## Results for crystals of space group P-3m1 that contain platinum: basal-plane Drude plasma energy and mean nearest-neighbour distance

This entry records the basal-plane Drude plasma energy and mean nearest-neighbour distance of 10 crystals of space group P-3m1 that contain platinum. The values came from PBEsol calculations run in the unnamed plane-wave code.

```
crystal  basal-plane Drude plasma energy (eV)  mean nearest-neighbour distance (Å)
PdPtSn2                                  7.93                               2.7281
In3Pt2                                   5.72                               2.7256
PdPtTe4                                  5.40                               2.6953
PtRh                                     7.37                               2.6727
AlCu2Pt                                  7.29                               2.5673
Ga3Pt2                                   5.67                               2.5230
Al3Pt2                                   5.93                               2.5122
Pt2Si3                                   7.22                               2.4684
Cu3Pt2                                   2.55                               2.4596
Pt3Si2                                   7.67                               2.4559
```

At the top of the range for mean nearest-neighbour distance stood PdPtSn2 with 2.7281 Å, and at the bottom stood Pt3Si2 with 2.4559 Å. No clear relation between the basal-plane Drude plasma energy and the mean nearest-neighbour distance was seen in this table. Down the group, step by step, the mean nearest-neighbour distance went up without exception: Al3Pt2 2.5122 Å, Ga3Pt2 2.5230 Å, In3Pt2 2.7256 Å.